Crystals that contain zinc compared by minimum direct gaps

For 14 crystals that contain zinc, we calculated the minimum direct gaps with PBE+D3, using Quantum ESPRESSO. The results are collected in the table that follows. The atomic positions and cell shapes come from an earlier relaxation with PBEsol, a different method from the one used for the values themselves. One column is different in kind: the mean atomic mass is simply worked out from the formula of each crystal.

```
crystal         structure  minimum direct gap (eV)  mean atomic mass (u)
MgZnO2               P3m1                     1.83                    30
Zn2SiGeN4              Pc                     2.80                    36
Mg3Zn5SeS7           P3m1                     1.80                    44
InGaZnO4              R3m                     1.28                    45
ZnSb2O6          P4_2/mnm                     0.89                    45
ZnSnO3               C2/m                     0.96                    46
Zn3Be2Se2S3           R3m                     2.11                    47
LiZnAs       half-Heusler                     0.75                    49
CdZnS2              P-4m2                     1.51                    60
ZnCu2SiSe4            I-4                     0.69                    67
Zn5TeSe2S2            R3m                     0.42                    68
Zn2TeS               P3m1                     0.31                    73
ZnHgS2               P3m1                     0.46                    83
ZnCd3Se3S              Cm                     0.67                    84
```

No crystal here exceeds Zn2SiGeN4 in minimum direct gap, which reaches 2.80 eV, and none falls below Zn2TeS, at 0.31 eV. On the whole, the minimum direct gap and the mean atomic mass move in opposite directions: where the minimum direct gap is larger, the mean atomic mass is usually lower. The tendency does not hold everywhere. Compared with ZnSb2O6, CdZnS2 has a larger minimum direct gap (1.51 eV against 0.89 eV) but a higher mean atomic mass (60 u against 45 u). Another case of this kind involves Zn3Be2Se2S3 and InGaZnO4. With a larger minimum direct gap of 2.11 eV against 1.28 eV for InGaZnO4, Zn3Be2Se2S3 might be expected to follow the tendency, yet its mean atomic mass of 47 u is higher than the 45 u found for InGaZnO4.